Using PBE in FLEUR MaX-R8.1, the Fermi velocity and density of states near the Fermi level were calculated for 7 crystals that contain oxygen, and the results are tabulated below. The geometries used were relaxed with r2SCAN in advance. Mean atomic masses are taken from the formulae, not from the calculations.

| crystal | structure | mean atomic mass (u) | mean Fermi velocity (×10⁵ m/s) | DOS within 0.2 eV of the Fermi level (states/eV per atom) |
|---|---|---|---|---|
| In2TeO | R-3m | 93 | 5.134 | 0.325 |
| CoO | rock salt | 37 | 1.124 | 2.001 |
| PdO | wurtzite | 61 | 2.946 | 0.604 |
| V2O | C222 | 39 | 1.876 | 0.876 |
| AlWCO | P3m1 | 60 | 3.157 | 0.435 |
| PdO | zinc blende | 61 | 2.937 | 1.661 |
| NaMoSO | R3m | 42 | 4.467 | 0.415 |

On the whole, the Fermi velocity falls as the density of states near the Fermi level rises. For PdO (zinc blende) and V2O the order is different: PdO (zinc blende) has the higher density of states near the Fermi level (1.661 states/eV per atom versus 0.876 states/eV per atom), while its Fermi velocity (2.937 ×10⁵ m/s) is higher than that of V2O (1.876 ×10⁵ m/s). Of all the entries, In2TeO has the highest Fermi velocity, at 5.134 ×10⁵ m/s. The lowest Fermi velocity, 1.124 ×10⁵ m/s, is found for CoO.